For 10 crystals of four elements, the effective hole masses were calculated with N12 using VASP 6.6.1, and the values are given below. It should be kept in mind that the mean atomic mass is given by the formula alone.

```
crystal             mean atomic mass (u)  hole mass (mₑ)
AlAgSiS4 (I-4)                      41.6             1.6
HfTiZn2O6 (R3)                      45.3             2.2
LiAlCd2Se4 (I-42m)                  71.8             0.4
MgCu2GeSe4 (I-42m)                  67.5             0.2
CdSnPbS3 (P3m1)                     89.1             0.5
TiCdCu2Te4 (I-42m)                  99.7             1.0
LiCu2SbS4 (I-42m)                   48.0             0.4
Ca3NbVO8 (Cm)                       30.2             2.6
ZrTiZn2O6 (R3)                      36.6             2.4
AlCd2AuSe4 (I-42m)                  95.6             0.2
```

Averaged over the 3 crystals that contain oxygen, the effective hole mass is 2.4 mₑ, while the remaining crystals average 0.6 mₑ. A tendency is seen for the mean atomic mass to fall as the effective hole mass rises: a larger effective hole mass mostly goes with a lower mean atomic mass. One exception is given by TiCdCu2Te4, whose effective hole mass (1.0 mₑ) is larger than that of MgCu2GeSe4 (0.2 mₑ) while its mean atomic mass (99.7 u) is higher than that of MgCu2GeSe4 (67.5 u).